Let's look at 11 crystals of three elements. We use GPAW 26.7.0 with r2SCAN to calculate their minimum direct gaps, and the table sums them up. The geometry comes from another method: we relax each crystal structure with PBEsol before computing anything else. We work out the mean atomic mass from the formula, so it isn't a result of the calculations.

```
crystal                    minimum direct gap (eV)  mean atomic mass (u)
HfPbO3 (cubic perovskite)                     2.91                  86.7
LuScO3 (I4/mcm)                               0.95                  53.6
CsSnF3 (cubic perovskite)                     1.65                  61.7
CuAgS (Cmcm)                                  0.53                  67.8
RbLiSe (P4/nmm)                               3.15                  57.1
Li7NbO6 (R3)                                  4.53                  17.0
AgAuCl2 (R3m)                                 0.39                  93.9
YInN2 (P-4m2)                                 1.85                  57.9
YAlO3 (P3m1)                                  3.88                  32.8
SiGeO4 (I4_1md)                               3.77                  27.5
ScIn2N3 (P3m1)                                1.05                  52.8
```

The minimum direct gap runs from 0.39 eV for AgAuCl2 up to 4.53 eV for Li7NbO6. The table shows a clear tendency. Crystals whose mean atomic mass is higher mostly have a minimum direct gap that is smaller. One exception shows up with HfPbO3 and LuScO3: HfPbO3 has the higher mean atomic mass (86.7 u against 53.6 u), and still its minimum direct gap is larger, 2.91 eV against 0.95 eV. If we split the table, the 5 crystals that contain oxygen average 3.21 eV in minimum direct gap, while the rest average 1.44 eV.